Below are minimum direct gaps for 6 crystals that contain aluminium, as obtained from calculations with HSE06 in VASP 6.6.1. All structures were first relaxed with r2SCAN and then used as input. Unlike the other columns, the mean atomic mass does not come from the calculations but from the formula.

| crystal | structure | minimum direct gap (eV) | mean atomic mass (u) |
|---|---|---|---|
| AlCd2AgSe4 | I-42m | 1.839 | 84.44 |
| AlIn4As4P | Cm | 0.959 | 81.69 |
| AlAgO2 | P6_3/mmc | 4.134 | 41.71 |
| AlSiP | P3m1 | 2.703 | 28.68 |
| CaAlPO | P6_3mc | 3.936 | 28.51 |
| AlB3N4 | P-43m | 4.957 | 14.43 |

Of all entries, AlB3N4 shows the largest minimum direct gap (4.957 eV) and AlIn4As4P the smallest (0.959 eV). Minimum direct gap and mean atomic mass tend to move in opposite directions here. Crystals with a larger minimum direct gap mostly show a lower mean atomic mass. AlCd2AgSe4 and AlIn4As4P do not follow this tendency. AlCd2AgSe4 has the larger minimum direct gap (1.839 eV against 0.959 eV), but its mean atomic mass is higher (84.44 u against 81.69 u).